## Net spin moment per atom, density, mean nearest-neighbour distance and degree of spin polarisation near the Fermi level calculated for crystals that contain cobalt

Calculated values of the net spin moment per atom, density, mean nearest-neighbour distance and degree of spin polarisation near the Fermi level are reported for 8 crystals that contain cobalt. VASP was used throughout, with optB88-vdW as the method.

```
crystal    structure  net moment per atom (μB)  density (g/cm³)  mean nearest-neighbour distance (Å)  degree of spin polarisation (%)
Co3W      Cu3Au type                     0.177            12.96                                2.538                               14
FeCo            R-3m                     2.030             8.48                                2.503                               47
Co3Pb2S2        R-3m                     0.143             9.18                                2.345                               47
AlFeCo2      Heusler                     1.234             7.27                                2.460                               48
Fe2CoNi       P4/mmm                     1.810             8.48                                2.492                               53
MgCo3O4       P4/mmm                     0.909             5.93                                2.083                               73
Mn3AlCo4       Im-3m                     1.510             7.76                                2.458                               84
CoNiO3           R-3                     0.203             6.19                                1.895                               90
```

The lowest density is obtained for MgCo3O4, with 5.93 g/cm³, and the highest for Co3W, with 12.96 g/cm³. A higher degree of spin polarisation near the Fermi level is generally accompanied by a lower density, although the trend is not strict. Contrary to this tendency, Fe2CoNi has a higher degree of spin polarisation near the Fermi level than AlFeCo2 (53 % against 48 %), while its density is higher (8.48 g/cm³ against 7.27 g/cm³).